Calculated band gaps of crystals of space group C2/m

Calculated band gaps for 8 crystals of space group C2/m. Method: AM05. Code: Quantum ESPRESSO. Relaxation was done separately, with PBE. Not computed: mean atomic mass. It is fixed by the formula.

| crystal | mean atomic mass (u) | band gap (eV) |
|---|---|---|
| Sc2Si2O7 | 23.46 | 4.330 |
| ZrHfGe2O8 | 45.25 | 1.314 |
| LuScO3 | 53.58 | 3.801 |
| LaLuO3 | 72.38 | 3.826 |
| SiGe2Sn | 73.01 | 0.000 |
| InAg7O4 | 77.83 | 0.000 |
| Lu4PClO4 | 83.03 | 0.544 |
| Ag | 107.87 | 0.000 |

Most crystals here follow one pattern. The larger the band gap, the lower the mean atomic mass. A few break it. Not all pairs follow. For LaLuO3, band gap is 3.826 eV and mean atomic mass is 72.38 u. For ZrHfGe2O8, band gap is 1.314 eV and mean atomic mass is 45.25 u. So the larger band gap comes with the higher mean atomic mass here. Band gaps from AM05 are usually smaller than measured ones.